Crystals that contain nickel with their calculated volume per atom and density

Listed are 17 crystals that contain nickel and their volume per atom and density. The calculations used MACE-MPA-0 and were carried out in MACE 0.3.16. No calculation lies behind the mean atomic mass. It follows directly from the formula.

| crystal | volume per atom (Å³) | mean atomic mass (u) | density (g/cm³) |
|---|---|---|---|
| NiAuSn6Bi2 (C2) | 25.947 | 139 | 8.9 |
| Lu3Ga5Ni (P-62m) | 18.436 | 104 | 9.3 |
| NiPd2IrGe2 (P-4m2) | 14.961 | 102 | 11.3 |
| CoNiPd2Ge2 (P-6m2) | 13.415 | 79 | 9.8 |
| Co2NiRh (R-3m) | 12.117 | 70 | 9.6 |
| Mn3Ni8Pt (C2/m) | 11.939 | 69 | 9.6 |
| AlNiCu2Ag (Pm) | 13.662 | 64 | 7.8 |
| MnAlInNi (P4/mmm) | 14.642 | 64 | 7.2 |
| Y2Fe5Ni5 (Amm2) | 14.346 | 63 | 7.2 |
| NiCu3 (Pmmm) | 11.700 | 62 | 8.8 |
| NiPdB (P4/nbm) | 10.536 | 59 | 9.2 |
| FeCo2Ni4 (R-3m) | 11.119 | 58 | 8.7 |
| CeYNi6B4 (P6/mmm) | 11.445 | 52 | 7.5 |
| Sr2NiWO6 (Fm-3m) | 12.825 | 51 | 6.7 |
| FeNi3Si2 (P-3m1) | 10.899 | 48 | 7.3 |
| Mn5NiO8 (R-3m) | 11.463 | 33 | 4.8 |
| Li3Ni2SbO6 (C2/m) | 9.735 | 30 | 5.1 |

As a rule here, the density is higher in crystals whose mean atomic mass is higher. MnAlInNi and FeCo2Ni4 go against this. Although MnAlInNi has the higher mean atomic mass of the two (64 u and 58 u), its density of 7.2 g/cm³ is lower than the 8.7 g/cm³ of FeCo2Ni4. The volume per atom explains the difference. For MnAlInNi it is 14.642 Å³, for FeCo2Ni4 it is 11.119 Å³. That is enough to make MnAlInNi the less dense crystal, even with its heavier atoms. Among these crystals, NiPd2IrGe2 has the highest density (11.3 g/cm³) and Mn5NiO8 the lowest density (4.8 g/cm³). Splitting the table helps here. The 3 crystals that contain oxygen have a mean density of 5.5 g/cm³, the others one of 8.7 g/cm³.